Results for crystals of two elements: band gaps

Using PBE0@PBE in GPAW, we computed the band gaps of 8 crystals of two elements. The table summarizes these results. All structures had been relaxed with r2SCAN before these calculations. The mean atomic mass column requires no calculation. The formula alone determines it.

| crystal | structure | band gap (eV) | mean atomic mass (u) |
|---|---|---|---|
| CaF2 | Pmc2_1 | 9.571 | 26.0 |
| SiO2 | rutile | 8.438 | 20.0 |
| Y2O3 | R-3c | 6.896 | 45.2 |
| BaH2 | Pnma | 4.484 | 46.4 |
| HgSe | P3_221 | 2.242 | 139.8 |
| SiGe | C2/m | 1.615 | 50.4 |
| TaN | I4_1md | 1.593 | 97.5 |
| Sn3N4 | I-43d | 1.260 | 58.9 |

A larger band gap usually goes with a lower mean atomic mass in this set. An exception appears for HgSe and Sn3N4. Their band gaps are 2.242 eV and 1.260 eV, so the band gap of HgSe is larger. Their mean atomic masses are 139.8 u and 58.9 u, so the mean atomic mass of HgSe is higher. CaF2 has the largest band gap in the table, at 9.571 eV. Sn3N4 has the smallest, at 1.260 eV.